The table lists maximum gap near the Fermi level and maximum atomic spin moment for 11 point defects in crystals that contain chromium. I calculated all values with r2SCAN in VASP.

```
crystal     crystal structure                                               defect  max. gap near the Fermi level (eV)  max. spin moment of an atom (μB)
CsRbKCrF6               F-43m                         Rb vacancy, cell of 39 atoms                               3.421                              2.63
Li2CrO4                  Cmcm                                              12.5% V                               2.464                              0.24
CrBO3                    R-3c                            H-doped, cell of 40 atoms                               1.236                              3.32
LaCrO3                   R-3c                           Co-doped, cell of 40 atoms                               1.194                              2.95
LiCr3O8                  Pnnm                           Be-doped, cell of 48 atoms                               0.863                              2.74
CrIn2TeO8                Cmmm                           Br-doped, cell of 24 atoms                               0.829                              2.74
Cr2CdS4                spinel                                              6.25% P                               0.758                              3.07
Mn2CrO4                  C2/c                            N-doped, cell of 28 atoms                               0.648                              4.37
TaCr3Ag2S8               R-3m  S vacancy (next to 1 Ag and 3 Cr), cell of 27 atoms                               0.583                              3.10
CrF3                     R-3c                          F vacancy, cell of 31 atoms                               0.465                              3.25
ZrCrO3                   Pnma                                              4.17% N                               0.347                              3.66
```

The maximum gap near the Fermi level is largest for the Rb vacancy in CsRbKCrF6, with 3.421 eV, and smallest for ZrCrO3 with 4.17% N, with 0.347 eV. A larger maximum atomic spin moment tends to go with a smaller maximum gap near the Fermi level, though not in every case. One exception: H-doped CrBO3 has a larger maximum atomic spin moment than Br-doped CrIn2TeO8, 3.32 μB against 2.74 μB, but its maximum gap near the Fermi level is larger, 1.236 eV against 0.829 eV. I see one more departure in N-doped Mn2CrO4 and the F vacancy in CrF3. Although N-doped Mn2CrO4 has the larger maximum atomic spin moment at 4.37 μB (the F vacancy in CrF3: 3.25 μB), the maximum gap near the Fermi level of N-doped Mn2CrO4 is larger, at 0.648 eV compared with 0.465 eV for the F vacancy in CrF3.